**A survey of minimum direct gaps in crystals that contain oxygen**

Listed below are 7 crystals that contain oxygen together with their minimum direct gaps, as calculated with PBE+rVV10L in VASP. All structures were first relaxed with PBEsol and then used as they were. Only the mean atomic mass is not a calculated quantity here. It is determined by the chemical formula.

```
crystal    structure  mean atomic mass (u)  minimum direct gap (eV)
ZrTiO4        Pmn2_1                 33.85                     3.41
LaYAl2O6       I-42m                 37.78                     3.66
Li2ZrWO6          R3                 38.49                     3.34
Ti2SiPbO6     P4/mmm                 42.70                     1.55
CdSnO3          Pnma                 55.82                     0.96
CdSnO3          C2/m                 55.82                     0.54
Ba2HfTiO6     P4/mmm                 59.70                     2.00
```

On the whole, the mean atomic mass is lower in crystals whose minimum direct gap is larger, although not in every case. The tendency breaks down for Ba2HfTiO6 and CdSnO3 (Pnma): Ba2HfTiO6 has the larger minimum direct gap of the two (2.00 eV against 0.96 eV), yet its mean atomic mass (59.70 u) is higher than that of CdSnO3 (Pnma) (55.82 u). The minimum direct gap is largest for LaYAl2O6 (3.66 eV) and smallest for CdSnO3 (C2/m) (0.54 eV).